### Table of formation energy, bulk modulus and Debye temperature, crystals that contain chlorine

Calculated values of formation energy, bulk modulus and Debye temperature follow for 8 crystals that contain chlorine. Method: PET-OMat-S+D3(BJ). Program: UPET.

```
crystal               formation energy (eV/atom)  bulk modulus (GPa)  elastic Debye temperature (K)
Rb2Au2I3Cl3 (P1)                           -1.08                10.6                          82.93
Cs2BrCl (R-3m)                             -2.13                12.5                         118.56
Al2PBrCl2 (P2/m)                           -1.16                14.4                         205.38
Cs2Ca2BrCl5 (I4/mmm)                       -2.53                25.4                         219.21
Ca3BiCl3 (Pm-3m)                           -1.96                31.6                         248.00
LaYCl6 (P-6)                               -2.67                37.7                         265.16
Sr3AsCl3 (Pm-3m)                           -2.23                35.1                         271.61
TiBrCl (P4/nmm)                            -1.20                54.8                         350.49
```

Sorting by bulk modulus roughly sorts by Debye temperature too. A higher bulk modulus mostly means a higher Debye temperature. An exception: LaYCl6 has a higher bulk modulus than Sr3AsCl3 (37.7 GPa, 35.1 GPa), but a lower Debye temperature (265.16 K, 271.61 K). TiBrCl has the highest bulk modulus in the table, at 54.8 GPa. Rb2Au2I3Cl3 has the lowest, at 10.6 GPa.